Computed maximum zone-centre phonon frequency without LO shift and volume per atom of crystals of space group Cm that contain tin

We calculated maximum zone-centre phonon frequency without LO shift and volume per atom for 8 crystals of space group Cm that contain tin. The method was SevenNet-l3i5. The program was SevenNet. The results are listed below.

```
crystal     max. phonon at Γ, no LO shift (cm⁻¹)  volume per atom (Å³)
SnSiO3                                      1061                 13.74
Mg2SiSnO6                                    920                 12.12
Si4Ge3SnC2                                   808                 17.64
ZnSnO3                                       644                 13.22
Zn4CdSnO6                                    493                 14.07
SiGeSn                                       351                 25.89
Ge13Sn                                       227                 24.49
Ga2Pd3Sn2                                    211                 19.40
```

The volume per atom ranges from 12.12 Å³ for Mg2SiSnO6 to 25.89 Å³ for SiGeSn. The volumes per atom mostly run against the maximum zone-centre phonon frequencies without LO shift. A crystal with a higher maximum zone-centre phonon frequency without LO shift usually has a smaller volume per atom. SiGeSn and Ga2Pd3Sn2 run against this tendency. The maximum zone-centre phonon frequency without LO shift of SiGeSn is higher, at 351 cm⁻¹ against 211 cm⁻¹. Yet its volume per atom is larger, at 25.89 Å³ against 19.40 Å³. The mean volume per atom is 13.29 Å³ for the 4 crystals that contain oxygen. For the remaining crystals it is 21.86 Å³.